Calculations with LDA in GPAW gave the minimum direct gaps of 17 crystals of four elements. These values are collected in the table. Relaxation of the structures was done first, with PBE+D3(BJ). Unlike the other columns, the mean atomic mass is fixed by the formula. It was not calculated.

```
crystal      structure  mean atomic mass (u)  minimum direct gap (eV)
In4Te2SeS           Cm                   103                    0.198
GaInTeSe           R3m                    98                    0.199
GaIn3Se3S         P3m1                    85                    0.258
Bi2Sb2Te5S          Pm                   133                    0.310
AlGa4In3Se8       P3m1                    80                    0.431
PtSn2Se4S2          Cm                    90                    0.774
InB3P2N2          Imm2                    30                    0.814
LiNbSb2O6         P4mm                    44                    1.065
HfZnAl2O6        P-3m1                    39                    1.143
GaB5P2N4            Cm                    20                    1.349
GaB3PN3           Pmm2                    22                    1.606
ZrHfP2Cl2           Pm                    67                    1.722
Al2PBrCl2         P2/m                    39                    1.771
LiGaNCl            R3m                    32                    2.263
AlGaB2N4         P-6m2                    22                    2.538
Ca2CdSnF8         P4mm                    39                    3.024
MgZnH4O4          C2/m                    16                    3.201
```

For MgZnH4O4, the minimum direct gap is 3.201 eV. No other crystal here reaches that. At the other end stands In4Te2SeS, with 0.198 eV. Crystals with a larger minimum direct gap mostly have a lower mean atomic mass. Check Ca2CdSnF8 and GaB5P2N4 for yourself. Ca2CdSnF8 has the larger minimum direct gap (3.024 eV, against 1.349 eV for GaB5P2N4), yet its mean atomic mass (39 u) is higher than that of GaB5P2N4 (20 u). Averaged over the 5 crystals that contain selenium, the minimum direct gap is 0.372 eV. Averaged over the others, it is 1.734 eV.